We calculated the density and volume per atom of 17 crystals of two elements at the PET-MAD-S 1.6 level with UPET 0.3.1. The values are listed in the table below. The mean atomic mass requires no calculation, being determined by the composition of each crystal.

| crystal | structure | mean atomic mass (u) | density (g/cm³) | volume per atom (Å³) |
|---|---|---|---|---|
| LaAu3 | Fm-3m | 182 | 13.672 | 22.160 |
| CdTe | wurtzite | 120 | 5.657 | 35.229 |
| WMo3 | P4/mmm | 118 | 12.345 | 15.862 |
| SiSn7 | P-43m | 107 | 5.350 | 33.329 |
| AlW | Cmmm | 105 | 11.537 | 15.172 |
| TaSi | I-4m2 | 105 | 10.459 | 16.594 |
| ZnTe | NiAs type | 96 | 6.701 | 23.910 |
| SiSn3 | P-4m2 | 96 | 5.107 | 31.232 |
| Mg3Hg | P6_3/mmc | 68 | 5.513 | 20.595 |
| MoP | Cmcm | 63 | 7.630 | 13.812 |
| Na2Te | antifluorite | 58 | 3.005 | 31.976 |
| TcN | rock salt | 56 | 9.488 | 9.794 |
| RuSi2 | fluorite | 52 | 5.864 | 14.843 |
| NbO2 | I4_1/amd | 42 | 5.795 | 11.930 |
| CuO | P4_2/mnm | 40 | 5.613 | 11.766 |
| Ti2O3 | R-3c | 29 | 4.625 | 10.322 |
| P3N5 | Imm2 | 20 | 3.607 | 9.377 |

The volume per atom ranges from 9.377 Å³ for P3N5 to 35.229 Å³ for CdTe. Crystals with a higher mean atomic mass generally also have a larger volume per atom, although the trend is not without exceptions. A comparison of WMo3 and Na2Te runs against this tendency. WMo3 has the higher mean atomic mass of the two (118 u against 58 u), while its volume per atom (15.862 Å³) is smaller than that of Na2Te (31.976 Å³). The same departure from the trend is seen for LaAu3 and SiSn7: the mean atomic mass is higher for LaAu3 (182 u) than for SiSn7 (107 u), but the volume per atom of LaAu3 (22.160 Å³) is smaller than that of SiSn7 (33.329 Å³).